For 8 point defects in crystals that contain hafnium, the density of states near the Fermi level and maximum shift of a host atom were calculated with PBE+D3(BJ), using VASP 6.6.1, and the results are collected in the following table.

```
crystal      crystal structure                                               defect  DOS within 0.4 eV of the Fermi level (states/eV per atom)  max. shift of a host atom (Å)
ZrHf2TeS5                 P3m1                     H interstitial, cell of 37 atoms                                                      0.171                           0.16
HfPtSe3S                  P3m1                  Pt-on-Hf antisite, cell of 24 atoms                                                      0.184                           0.13
ZrHfTe2S2                   Pm    Zr-on-Hf antisite (site 2 of 2), cell of 24 atoms                                                      0.217                           0.04
Hf2TaSeS5                 P3m1            S vacancy (site 5 of 5), cell of 35 atoms                                                      0.246                           0.41
Hf2Ti2TeSe7                 Cm    Hf-on-Ti antisite (site 1 of 2), cell of 24 atoms                                                      0.270                           0.08
HfTaSe2S2                   Pm  S vacancy (next to 1 Hf and 2 Ta), cell of 23 atoms                                                      0.337                           0.45
Hf3NbS8                   P2/m    Nb-on-Hf antisite (site 1 of 3), cell of 24 atoms                                                      0.356                           0.04
HfTiSe4                  P-3m1                    Hf interstitial, cell of 25 atoms                                                      0.419                           0.16
```

No clear relation between the density of states near the Fermi level and the maximum shift of a host atom can be seen in this table.